The values in the table were not taken from experiment but calculated with MACE-MPA-0 in MACE: they gave the formation energy and maximum zone-centre phonon frequency without LO shift of 13 crystals that contain nitrogen.

```
crystal              formation energy (eV/atom)  max. phonon at Γ, no LO shift (cm⁻¹)
TiCrN2 (P6_3/mmc)                        -0.953                                   459
In3AsPN (P3m1)                            0.006                                   501
Sc3HfN4 (Pm-3m)                          -2.000                                   503
Y4InN5 (R-3m)                            -1.335                                   536
Ta3Nb2N5 (Cm)                            -1.095                                   557
Y6ScInN8 (P2/m)                          -1.495                                   559
Ga3B2SbAs3N3 (P31m)                      -0.014                                   560
Y3Sc2InN6 (C2/m)                         -1.424                                   565
HfNb2CN2 (I4mm)                          -1.172                                   573
HfNbN2 (Pmmn)                            -1.464                                   612
AlGa2In3N6 (Cm)                          -0.349                                   669
Ti3Si3N8 (P-6)                           -1.143                                   733
HfSiN2O (Cc)                             -1.894                                   921
```

Reading down the column, we found the highest maximum zone-centre phonon frequency without LO shift for HfSiN2O (921 cm⁻¹) and the lowest maximum zone-centre phonon frequency without LO shift for TiCrN2 (459 cm⁻¹). Sorting the crystals by formation energy left their maximum zone-centre phonon frequency without LO shift values in no recognisable order.

It should be kept in mind that calculations like these do not show whether all of these crystals can be made. Some exist only on paper.